# Table of band gaps for crystals that contain zinc

This table reports calculated band gaps for 7 crystals that contain zinc. The calculations were made with LDA in GPAW. I took the structures from an earlier relaxation with PBEsol. The column of mean atomic masses is derived from the formulas alone.

| crystal | structure | mean atomic mass (u) | band gap (eV) |
|---|---|---|---|
| ZnAgPt2 | Pmmm | 140.85 | 0.000 |
| ZnPb2N2 | I4/mmm | 101.56 | 0.000 |
| Zn2Cd3Se2S3 | Cm | 72.21 | 0.847 |
| Zn13Fe | C2/m | 64.70 | 0.000 |
| RbK3ZnP2 | R3m | 47.16 | 0.615 |
| InGaZnO4 | Imma | 44.85 | 1.580 |
| MgZn2S3 | I-4m2 | 41.87 | 2.282 |

The table shows a general trend of lower mean atomic masses in crystals with larger band gaps. Zn2Cd3Se2S3 does not fit this tendency: its band gap is larger than that of Zn13Fe (0.847 eV against 0.000 eV), yet its mean atomic mass is higher (72.21 u against 64.70 u).

Measured band gaps are usually larger than those calculated with LDA.